This table contains 14 point defects in crystals that contain germanium with their defect formation energy, outward shift of the neighbours and maximum shift of a host atom, calculated with PBEsol in GPAW.

```
crystal,crystal structure,defect,defect formation energy (eV),mean outward shift of neighbours (Å),max. shift of a host atom (Å)
Si3Ge3N8,Pm,"Si vacancy (site 1 of 3), cell of 27 atoms",11.7,0.0,0.19
ZnGeN2,R3m,"Ge vacancy, −0.8% biaxial strain in the (0001) plane, cell of 27 atoms",4.8,0.3,0.40
Si15Ge,Amm2,"Si vacancy (site 6 of 8), cell of 31 atoms",3.4,-0.2,0.19
Ge2SnTe2Se,P3m1,"Se vacancy, cell of 23 atoms",2.3,-0.2,0.40
ZnGeP2,I-42d,"P vacancy, cell of 31 atoms",2.1,0.0,0.38
Ge4Sn,Imm2,"Ge vacancy (site 5 of 5), cell of 29 atoms",2.1,-0.5,0.56
SiGe2Sn,P-4m2,"Sn vacancy, cell of 31 atoms",1.9,-0.4,0.58
Ge3Sn3N8,Imm2,"N vacancy (site 3 of 4), cell of 27 atoms",1.3,0.0,0.25
ZnGeAs2,R3m,"As-on-Ge antisite, cell of 28 atoms",0.7,0.1,0.10
SiGe4Sn,Cm,"Sn-on-Ge antisite (site 8 of 8), cell of 36 atoms",0.1,0.1,0.14
Si3Ge2,Imm2,"Si-on-Ge antisite (next to 4 Ge), cell of 30 atoms",0.1,0.0,0.04
Si3Ge,Pmm2,"Si-on-Ge antisite, +1% biaxial strain in the (100) plane, cell of 32 atoms",0.0,0.0,0.04
Ta6GeSn,Pm-3,"Ta-on-Sn antisite, cell of 32 atoms",-0.3,0.0,0.03
WMoSi3Ge,P4mm,"Mo-on-W antisite, cell of 24 atoms",-0.5,0.0,0.00
```

A larger maximum shift of a host atom mostly goes with a higher defect formation energy. The Sn vacancy in SiGe2Sn departs from the tendency relative to the Si vacancy in Si3Ge3N8: maximum shift of a host atom 0.58 Å against 0.19 Å, defect formation energy 1.9 eV against 11.7 eV. Its defect formation energy is thus lower although its maximum shift of a host atom is larger.